Values: band gaps of 7 crystals that contain mercury, obtained from PBE calculations run in Quantum ESPRESSO. Structures: relaxed with PBEsol before these calculations. The column of mean atomic mass is taken from the formula alone.

```
crystal             mean atomic mass (u)  band gap (eV)
Hg5SeS4 (R3m)                      121.0          0.000
HgTe (rock salt)                   164.1          0.000
CdHgS2 (F-43m)                      94.3          0.182
Hg3PbS4 (R3m)                      117.2          0.278
Hg6Pb2Te6SeS (R3m)                 155.9          0.312
Cd2HgF6 (C2/m)                      59.9          2.060
HgCl2 (Cmce)                        90.5          2.701
```

Averaged over the 4 crystals that contain sulfur, the band gap is 0.193 eV, against 1.587 eV for the remainder. Crystals with a higher mean atomic mass mostly have a smaller band gap. The trend fails for Hg6Pb2Te6SeS against CdHgS2. With the higher mean atomic mass (155.9 u against 94.3 u), Hg6Pb2Te6SeS has the larger band gap (0.312 eV against 0.182 eV).